**Crystals of space group P-4, computed mean nearest-neighbour distance, band gap and density**

Listed here are 17 crystals of space group P-4 together with their mean nearest-neighbour distance, band gap and density, each calculated with r2SCAN in VASP.

| crystal | mean nearest-neighbour distance (Å) | band gap (eV) | density (g/cm³) |
|---|---|---|---|
| Si3GeO8 | 1.6273 | 5.92 | 2.61 |
| Ti3Si5C8 | 1.9192 | 1.32 | 3.47 |
| MgGeAsP | 2.4225 | 1.58 | 3.62 |
| ZrSnSe2S2 | 2.4663 | 1.38 | 3.81 |
| Sr4MgCdSi4O14 | 1.8038 | 4.52 | 3.97 |
| ZnSiAsP | 2.3244 | 1.48 | 4.11 |
| MgGeSbAs | 2.5689 | 0.86 | 4.38 |
| AlCuTeS | 2.4056 | 1.63 | 4.60 |
| V2WMoO10 | 1.7296 | 0.79 | 4.82 |
| CuBSeS | 2.0797 | 1.84 | 4.99 |
| GaCuSeS | 2.3348 | 0.92 | 5.03 |
| ZnSnAsP | 2.4467 | 0.76 | 5.04 |
| Zn4Si3GeN8 | 1.8275 | 3.39 | 5.24 |
| InCuSeS | 2.3910 | 0.23 | 5.26 |
| CdPbAsP | 2.6185 | 0.00 | 6.20 |
| TlCuSeS | 2.4069 | 0.00 | 6.57 |
| Ta3Si5C8 | 1.9306 | 0.00 | 6.87 |

In most cases, a crystal with a larger band gap has a lower density. The tendency does not hold for Zn4Si3GeN8 and Ti3Si5C8. Although the band gap of Zn4Si3GeN8 is larger (3.39 eV, compared with 1.32 eV), its density of 5.24 g/cm³ is higher than the 3.47 g/cm³ of Ti3Si5C8.

For the 3 entries that contain oxygen, the band gap averages 3.74 eV. The remaining entries average 1.10 eV. In the series GaCuSeS 0.92 eV, InCuSeS 0.23 eV, TlCuSeS 0.00 eV, only one element changes, moving down its group, and the band gap falls at each step.

These results do not indicate whether every crystal listed can be prepared, and some are purely hypothetical.